Table of minimum direct gap and energy above the bulk for sheets that contain tin

This table holds 18 sheets that contain tin. For each one it gives the minimum direct gap and energy above the bulk, as calculated with rVV10 in the unnamed code.

| crystal | form | minimum direct gap (eV) | energy above the bulk (J/m²) |
|---|---|---|---|
| GeSnS2 | 2 layers | 1.42 | 0.59 |
| Ge3SnSe2S2 | 2 layers | 1.28 | 0.58 |
| SnSe | 2 layers | 0.98 | 0.53 |
| SnPb3O4 | 2 layers | 1.52 | 0.52 |
| GeSnSe2 | single layer | 1.20 | 0.52 |
| GeSnSeS | 2 layers | 1.09 | 0.49 |
| SnBiSbSe4 | single layer | 0.88 | 0.41 |
| Pt2Sn2Se5S3 | 2 layers | 1.03 | 0.41 |
| CdSnSeS | 2 layers | 0.80 | 0.39 |
| Sn4Se7S | single layer | 0.72 | 0.39 |
| Pt2Sn3S10 | 2 layers | 1.33 | 0.38 |
| ZrSnS4 | 2 layers | 0.77 | 0.37 |
| SnBiSbS4 | single layer | 1.01 | 0.37 |
| SnS2 | 4 layers | 1.50 | 0.36 |
| Sn3TeSe8 | single layer | 0.81 | 0.36 |
| GeSnBi4S8 | single layer | 1.00 | 0.36 |
| Ge3SnI8 | single layer | 2.38 | 0.26 |
| GeSnI2Br2 | single layer | 2.07 | 0.26 |

We see no clear link between the minimum direct gap and the energy above the bulk in these data. The mean minimum direct gap is 0.98 eV for the 9 crystals that contain selenium, and 1.44 eV for the rest. Of all crystals here, Ge3SnI8 has the largest minimum direct gap. Its value is 2.38 eV. The smallest minimum direct gap belongs to Sn4Se7S, with 0.72 eV. SnPb3O4 and SnS2 have nearly the same minimum direct gap: 1.52 eV and 1.50 eV. Their energy above the bulk differs clearly, 0.52 J/m² against 0.36 J/m².